Each of the 14 films that contain chromium in the table was calculated with PBEsol in VASP 6.6.1, and the rows give the resulting mean nearest-neighbour distance and maximum atomic spin moment.

| crystal | crystal structure | film | mean nearest-neighbour distance (Å) | max. spin moment of an atom (μB) |
|---|---|---|---|---|
| Cr5Se4O6(001) | – | 7 Å, Se at the surface | 1.909 | 2.630 |
| CrAgTeSe(11-20) | R3m | 6.5 Å | 2.440 | 3.270 |
| BaCr2As2(101) | I4/mmm | 3.8 Å | 2.575 | 3.504 |
| Cr2SO3(100) | – | 9 Å, S at the surface | 1.891 | 2.432 |
| CrFe4(100) | C2/m | 11.4 Å | 2.360 | 2.473 |
| NbCrO4(100) | I-4m2 | 7.7 Å | 1.896 | 2.757 |
| Cr5S4O6(001) | – | 7 Å, S at the surface | 1.876 | 2.619 |
| CrFeSb2(10-10) | P-3m1 | 10.2 Å | 2.563 | 2.905 |
| NaCrS2(11-20) | R-3m | 7.1 Å | 2.413 | 2.917 |
| CrSb(11-20) | NiAs type | 3.9 Å | 2.664 | 3.133 |
| CrB2(11-20) | – | 7 Å, Cr at the surface | 1.865 | 0.625 |
| Cr3W2B10(11-20) | – | 7 Å, W at the surface | 1.863 | 0.707 |
| CrAgTe2(11-20) | P-3m1 | 8.3 Å | 2.667 | 3.193 |
| Cr5Ni2(001) | – | 10 Å, Ni at the surface | 2.406 | 0.542 |

As a rule, where the mean nearest-neighbour distance is larger, the maximum atomic spin moment is larger too. Cr5Ni2(001) and Cr5S4O6(001) go against this tendency: Cr5Ni2(001) has the larger mean nearest-neighbour distance (2.406 Å against 1.876 Å), yet its maximum atomic spin moment is smaller, 0.542 μB against 2.619 μB.